**Crystals that contain bismuth: transverse speed of sound, longitudinal speed of sound, elastic constant C33 and Poisson's ratio**

The table lists transverse speed of sound, longitudinal speed of sound, elastic constant C33 and Poisson's ratio for 10 crystals that contain bismuth. All values were calculated with MACE-MPA-0 in MACE 0.3.16.

| crystal | structure | transverse speed of sound (km/s) | longitudinal speed of sound (km/s) | C33 (GPa) | Poisson's ratio |
|---|---|---|---|---|---|
| ScIn2BiO6 | P-3m1 | 2.7 | 5.5 | 183.8 | 0.3490 |
| YScBi2O6 | R3 | 2.5 | 5.1 | 140.2 | 0.3442 |
| BaBiAsO6 | P312 | 2.4 | 4.6 | 93.8 | 0.3188 |
| Ba3Bi2O6 | I4/mmm | 2.2 | 4.0 | 109.6 | 0.2815 |
| Ni4Bi3Sb | P-6m2 | 2.1 | 3.8 | 143.8 | 0.2868 |
| LiAgBi2O6 | R32 | 2.1 | 4.2 | 103.5 | 0.3411 |
| BaSrMg4Bi4 | P-3m1 | 1.9 | 3.3 | 49.4 | 0.2517 |
| ZnNiBi2 | P-3m1 | 1.7 | 3.1 | 99.5 | 0.3053 |
| NiAuSnBi | P3m1 | 1.6 | 3.3 | 130.4 | 0.3465 |
| BaSrBi5Sb | P4/mmm | 1.2 | 2.6 | 54.1 | 0.3665 |

For transverse speed of sound, the top value is 2.7 km/s, for ScIn2BiO6. The bottom value is 1.2 km/s, for BaSrBi5Sb. There is a tendency here. Crystals with a higher transverse speed of sound usually have a higher longitudinal speed of sound. An example that breaks the trend is Ba3Bi2O6, whose transverse speed of sound of 2.2 km/s is higher than the 2.1 km/s of LiAgBi2O6, but whose longitudinal speed of sound of 4.0 km/s is lower than the 4.2 km/s of LiAgBi2O6. The mean transverse speed of sound is 2.4 km/s over the 5 crystals that contain oxygen. Over the others it is 1.7 km/s.